**Minimum direct gap and mean nearest-neighbour distance of crystals of space group Pmm2 from calculation**

The minimum direct gap and mean nearest-neighbour distance in this table belong to 10 crystals of space group Pmm2 and result from calculations with PBEsol in VASP. The column with the mean atomic mass follows from the formula and does not depend on the calculations.

| crystal | minimum direct gap (eV) | mean atomic mass (u) | mean nearest-neighbour distance (Å) |
|---|---|---|---|
| Ba3SbP | 0.24 | 112.9 | 3.2354 |
| KLiAgI3 | 2.47 | 89.1 | 2.9092 |
| SrSnS2 | 0.23 | 67.6 | 2.8417 |
| Al3InSb4 | 0.92 | 85.4 | 2.7316 |
| Cd4TeSe3 | 0.32 | 101.8 | 2.6591 |
| Al3GaSbAs3 | 0.79 | 62.1 | 2.4944 |
| Sr2ZrSnO6 | 2.96 | 48.1 | 2.1866 |
| LiInSn2O6 | 0.94 | 45.5 | 2.0051 |
| Mg2HfTiO6 | 2.90 | 37.1 | 1.9206 |
| Mg2ScTaO6 | 2.55 | 37.1 | 1.9091 |

Sort the table by minimum direct gap, and the mean atomic mass mostly decreases along it. The tendency breaks for KLiAgI3 and Al3GaSbAs3. With 2.47 eV against 0.79 eV, the minimum direct gap of KLiAgI3 is larger, yet its mean atomic mass (89.1 u) is higher than that of Al3GaSbAs3 (62.1 u). You find a further exception in Cd4TeSe3 and SrSnS2. Although Cd4TeSe3 has the larger minimum direct gap, 0.32 eV compared with 0.23 eV for SrSnS2, its mean atomic mass of 101.8 u is higher than the 67.6 u of SrSnS2. The minimum direct gap is largest for Sr2ZrSnO6, at 2.96 eV, and smallest for SrSnS2, at 0.23 eV. Split the table into the 4 crystals that contain oxygen and the rest. The mean minimum direct gap is 2.34 eV in the first group and 0.83 eV in the second.

Calculations like these leave open whether every crystal in the list can be made, and some of them exist only on paper.